### Calculated effective electron mass and effective hole mass of single layers

We calculated the effective electron mass and effective hole mass of 17 single layers with PBEsol in VASP. The results are collected in the table below.

| crystal | electron mass (mₑ) | hole mass (mₑ) |
|---|---|---|
| YTe2I2 | 1.58 | 2.588 |
| ScTeI | 0.70 | 0.369 |
| SrIBr | 0.66 | 0.858 |
| Sc2Te2Se | 0.50 | 0.170 |
| ZrHfSn2Se8 | 0.47 | 0.253 |
| LiBiBr4 | 0.37 | 1.058 |
| Hf2Se3S | 0.31 | 0.174 |
| GaN | 0.25 | 1.187 |
| ZnBiSbTe4 | 0.21 | 0.365 |
| GaIn3Se3S | 0.21 | 0.293 |
| GaInSe2 | 0.15 | 2.680 |
| Ga3P3H2 | 0.13 | 0.221 |
| GeSnSb4Te8 | 0.10 | 0.354 |
| GeSnBi4Te8 | 0.10 | 0.562 |
| BiSbAs2Te3Se3 | 0.10 | 0.353 |
| Bi4Sb2Te9 | 0.09 | 0.491 |
| Bi2Te3 | 0.09 | 0.550 |

For the 3 crystals that contain iodine, the mean effective electron mass is 0.98 mₑ, compared with 0.22 mₑ for the others. For these crystals, the effective electron mass and the effective hole mass are not related in any obvious way.